Calculated Poisson's ratio, volume per atom and Debye temperature of crystals that contain aluminium

Each of the 11 crystals that contain aluminium in the table has its Poisson's ratio, volume per atom and Debye temperature from a calculation with r2SCAN, run in the unnamed code.

<table>
<tr><th>crystal</th><th>structure</th><th>Poisson's ratio</th><th>volume per atom (Å³)</th><th>elastic Debye temperature (K)</th></tr>
<tr><td>AlGaIn2Se6</td><td>P-6m2</td><td>0.3402</td><td>24.593</td><td>240.76</td></tr>
<tr><td>AlGaAu</td><td>R-3m</td><td>0.3613</td><td>18.341</td><td>245.53</td></tr>
<tr><td>LiAlCo4Se8</td><td>F-43m</td><td>0.2838</td><td>18.675</td><td>336.60</td></tr>
<tr><td>ThLuAl6</td><td>P-6m2</td><td>0.2532</td><td>20.011</td><td>353.56</td></tr>
<tr><td>Al3SbAs2</td><td>P3m1</td><td>0.2529</td><td>24.987</td><td>360.64</td></tr>
<tr><td>Al4GaIr5</td><td>P4/mmm</td><td>0.3149</td><td>13.499</td><td>384.39</td></tr>
<tr><td>TiAlIr2</td><td>P4/mmm</td><td>0.2914</td><td>14.274</td><td>410.37</td></tr>
<tr><td>HfAl2W3C2</td><td>P3m1</td><td>0.2455</td><td>13.862</td><td>442.03</td></tr>
<tr><td>TaAl10W</td><td>P312</td><td>0.1971</td><td>15.500</td><td>552.90</td></tr>
<tr><td>Al6CoRh2Ru3</td><td>Cmmm</td><td>0.2548</td><td>12.955</td><td>562.96</td></tr>
<tr><td>Al2GeC</td><td>P6_3/mmc</td><td>0.2583</td><td>13.106</td><td>579.46</td></tr>
</table>

Crystals with a larger volume per atom mostly have a lower Debye temperature. Al3SbAs2 and AlGaAu go against the tendency. With 24.987 Å³ against 18.341 Å³, the volume per atom of Al3SbAs2 is larger, while its Debye temperature, 360.64 K, is higher than that of AlGaAu, 245.53 K. Al2GeC has the highest Debye temperature in the table, 579.46 K, and AlGaIn2Se6 has the lowest, at 240.76 K.